**Comparison of longitudinal speed of sound and volume per atom across crystals that contain sulfur**

For 10 crystals that contain sulfur, we calculated the longitudinal speed of sound and volume per atom with PBE in GPAW, and the results are collected below. The mean atomic mass depends only on the formula, so it is not an outcome of the calculations.

| crystal | longitudinal speed of sound (km/s) | volume per atom (Å³) | mean atomic mass (u) |
|---|---|---|---|
| ZnBeS2 (P3m1) | 6.4 | 17.3 | 35 |
| NaYS2 (R-3m) | 5.1 | 22.9 | 44 |
| Si2TeS3 (C2) | 3.8 | 26.5 | 47 |
| CdZnS2 (Pmc2_1) | 4.6 | 22.9 | 60 |
| CdZnS2 (P-4m2) | 4.6 | 22.9 | 60 |
| Ge2Se3S (C2) | 2.8 | 28.4 | 69 |
| Zn2CdHgS4 (P-42m) | 4.2 | 23.1 | 72 |
| Tl2SnAs2S6 (P-3) | 2.9 | 26.9 | 79 |
| In2SeS (Pmn2_1) | 2.7 | 27.3 | 85 |
| HgS (zinc blende) | 3.2 | 27.1 | 116 |

The longitudinal speed of sound is highest for ZnBeS2 and lowest for In2SeS, at 6.4 km/s and 2.7 km/s respectively. A larger volume per atom tends to go with a lower longitudinal speed of sound, although not in every case. One exception is Ge2Se3S against In2SeS: Ge2Se3S has the larger volume per atom (28.4 Å³ against 27.3 Å³), yet its longitudinal speed of sound is higher, at 2.8 km/s compared with 2.7 km/s. Averaged over the 4 entries that contain zinc, the longitudinal speed of sound comes to 5.0 km/s, against 3.4 km/s for the remaining crystals.